Calculated Debye temperature, shear modulus and formation energy of crystals that contain calcium

With MACE 0.3.16, the Debye temperature, shear modulus and formation energy were computed at the MACE-MPA-0+D3(BJ) level for 18 crystals that contain calcium, which are collected in the following table.

```
crystal            structure  elastic Debye temperature (K)  shear modulus (GPa)  formation energy (eV/atom)
Ca3SiS                  Imma                         312.13                17.54                       −1.03
CaZn3O4                 Amm2                         313.85                22.72                       −1.89
Ca3MgSi2               Pn-3m                         369.53                22.96                       −0.35
SrCa2Te3               P-3m1                         243.04                25.90                       −1.72
BaCaO4                P2_1/c                         352.50                29.79                       −2.13
SrCaPCl               P4/mmm                         349.23                30.27                       −1.74
Sr2Ca2As2O            I4/mmm                         326.51                33.13                       −1.65
CaMg2As2               P-3m1                         383.57                37.81                       −0.97
CaAgPO4                 Cmcm                         422.49                39.33                       −2.40
Ca3Ag3As2P             P-62m                         331.46                42.36                       −0.81
Ca3Ag3AsP2               P-6                         345.37                43.09                       −0.81
CaBeO4                P2_1/c                         606.68                48.71                       −1.73
CaCdSn2O6                 R3                         411.25                51.53                       −2.11
SrCaO2                 P-3m1                         528.35                68.58                       −3.09
CaZrO3      cubic perovskite                         604.62                81.49                       −3.29
SrCaSn2O6              Fm-3m                         546.74                87.98                       −2.41
SrCaHf2O6               Cmmm                         515.29                98.82                       −3.61
CaHfAl2O6             P4/mmm                         690.20               125.08                       −3.15
```

At the upper end of the range of Debye temperature lies CaHfAl2O6 with 690.20 K. At the lower end lies SrCa2Te3 with 243.04 K. A tendency is seen for the shear modulus to be higher where the Debye temperature is higher. One deviation is found for Ca3MgSi2 and Sr2Ca2As2O. The Debye temperature is 369.53 K for Ca3MgSi2 and 326.51 K for Sr2Ca2As2O, while the shear modulus is 22.96 GPa and 33.13 GPa, so the shear modulus of Ca3MgSi2 is lower despite its higher Debye temperature. Another exception is given by CaBeO4 and SrCaHf2O6. Although the Debye temperature of CaBeO4 is higher than that of SrCaHf2O6 (606.68 K against 515.29 K), the shear modulus of CaBeO4 is lower (48.71 GPa against 98.82 GPa). A mean Debye temperature of 483.50 K is obtained for the 11 crystals that contain oxygen, compared with 333.48 K for the others.